### Minimum direct gap and ionisation energy of single layers

We calculate the minimum direct gap and ionisation energy of 7 single layers with SCAN, using VASP 6.6.1, and collect the results in the table below. The structures come from a prior relaxation with PBEsol.

\begin{tabular}{lrr}
\hline
crystal & minimum direct gap (eV) & ionisation energy (eV) \\
\hline
BN & 5.29 & 6.060 \\
PdPtSe2S2 & 1.65 & 5.534 \\
SnS & 1.63 & 4.590 \\
W2MoTe6 & 1.27 & 4.840 \\
SnSe & 0.90 & 4.226 \\
BiSb3Te6 & 0.90 & 5.138 \\
SnTe & 0.62 & 3.965 \\
\hline
\end{tabular}

Crystals with a larger minimum direct gap tend to have a higher ionisation energy as well, although the trend is not strict. Compared with BiSb3Te6, SnS has a larger minimum direct gap (1.63 eV against 0.90 eV) but a lower ionisation energy (4.590 eV against 5.138 eV), contrary to the trend. The largest minimum direct gap belongs to BN, with 5.29 eV. At the other end, the minimum direct gap of SnTe is smallest, with 0.62 eV. Averaged over the 3 crystals that contain tellurium, the minimum direct gap is 0.93 eV, compared with 2.37 eV for the rest.